Maximum atomic orbital moment, maximum atomic spin moment, surface energy and work function of films with (110) faces

Calculated maximum atomic orbital moment, maximum atomic spin moment, surface energy and work function for 7 films with (110) faces. Method: PBEsol+SOC. Code: VASP. Note on geometry. Relaxed earlier with PBEsol, a different method.

| crystal | crystal structure | film | max. orbital moment of an atom (μB) | max. spin moment of an atom (μB) | surface energy (J/m²) | work function (eV) |
|---|---|---|---|---|---|---|
| CoNi(110) | P4/mmm | 5.1 Å | 0.14 | 1.9 | 2.84 | 4.910 |
| Al2GaCo3(110) | P4/mmm | 4.0 Å | 0.10 | 0.7 | 2.30 | 4.749 |
| FeNi(110) | P4/mmm | 7.0 Å | 0.07 | 2.9 | 2.76 | 4.727 |
| Mn2PdPt(110) | Pmmm | 4.4 Å | 0.06 | 3.9 | 1.59 | 4.571 |
| Mn2GaCo(110) | F-43m | 4.0 Å | 0.06 | 3.7 | 2.42 | 4.308 |
| Fe(110) | bcc | 5.9 Å | 0.05 | 2.5 | 2.93 | 5.030 |
| MnAlCo2(110) | Heusler | 6.0 Å | 0.04 | 3.1 | 2.70 | 4.771 |

Trend: higher surface energy, larger work function. It holds for most rows, not all. Compare FeNi(110) and Al2GaCo3(110). FeNi(110) has the higher surface energy, 2.76 J/m² against 2.30 J/m². But its work function is smaller, 4.727 eV against 4.749 eV. Split the table. The 3 crystals that contain manganese have a mean work function of 4.550 eV. The remaining ones have 4.854 eV. Largest value of work function is for Fe(110) (5.030 eV). Smallest is for Mn2GaCo(110) (4.308 eV).